Calculations with WC in FLEUR give the Fermi velocity and degree of spin polarisation near the Fermi level of 7 crystals of space group R-3m. The table collects the results. The structures used here come from an earlier relaxation with PBE.

```
crystal	mean Fermi velocity (×10⁵ m/s)	degree of spin polarisation (%)
FeRu	3.792	3
FePd	3.644	69
CoAg	3.384	72
LiNiO2	1.592	100
CoNiO2	1.307	100
MnCoO2	0.935	100
PrY	0.770	78
```

The Fermi velocity and the degree of spin polarisation near the Fermi level tend to move in opposite directions. Where the Fermi velocity is higher, the degree of spin polarisation near the Fermi level is mostly lower. Compare LiNiO2 and PrY. The Fermi velocity of LiNiO2 is higher, at 1.592 ×10⁵ m/s against 0.770 ×10⁵ m/s. Yet its degree of spin polarisation near the Fermi level is higher: 100 % against 78 %. We may divide the table into two groups. The 3 crystals that contain oxygen have a mean degree of spin polarisation near the Fermi level of 100 %. The others have one of 56 %.